Listed below are 10 films with (100) faces that contain silicon with their density of states near the Fermi level and work function, all calculated with PBEsol using SIESTA.

| crystal | crystal structure | film | DOS within 0.2 eV of the Fermi level (states/eV per atom) | work function (eV) |
|---|---|---|---|---|
| NiRuSi4(100) | C2/m | 12.4 Å | 0.351 | 4.99 |
| PtSi(100) | Pnma | 11.1 Å | 0.272 | 4.97 |
| NiPdSi2(100) | Pmn2_1 | 6.8 Å | 0.417 | 4.59 |
| ZrCuSiP(100) | P4/nmm | 5.3 Å | 0.633 | 4.48 |
| Pd2W5Si5Ge3(100) | – | 8 Å, Pd at the surface | 0.710 | 4.46 |
| WSiGe(100) | Ibam | 8.0 Å | 0.651 | 4.44 |
| Mn2NiSi(100) | I-4m2 | 5.4 Å | 0.998 | 4.33 |
| CoNiSi(100) | Pnma | 7.4 Å | 0.961 | 4.28 |
| YMnSi(100) | P4/nmm | 9.7 Å | 0.835 | 3.16 |
| Al2WMoSi2(100) | – | 8 Å, Al at the surface | 0.720 | 3.10 |

The density of states near the Fermi level tends to fall as the work function rises across the table. The tendency does not hold for Mn2NiSi(100) and Al2WMoSi2(100). Although Mn2NiSi(100) has a larger work function, 4.33 eV against 3.10 eV, its density of states near the Fermi level of 0.998 states/eV per atom is higher than the 0.720 states/eV per atom of Al2WMoSi2(100). NiRuSi4(100) has the largest work function in the set, 4.99 eV, while Al2WMoSi2(100) has the smallest work function, 3.10 eV.